The table below lists the band gaps of 6 crystals that contain silicon, as calculated with revPBE in ABINIT 10.8.3. These calculations start from structures that had already been relaxed with PBEsol. Unlike the other quantities, the mean atomic mass is not calculated but derived from the chemical formula.

```
crystal          mean atomic mass (u)  band gap (eV)
TaSiC2 (P6_3mc)                  58.3           0.00
TiTaSi2 (P-6m2)                  71.2           0.00
Si3N4 (Fd-3m)                    20.0           3.48
SiO2 (rutile)                    20.0           5.44
TiSiC2 (P6_3mc)                  25.0           1.02
PtSi (I-4m2)                    111.6           0.00
```

Crystals with a higher mean atomic mass tend, on the whole, to have a smaller band gap.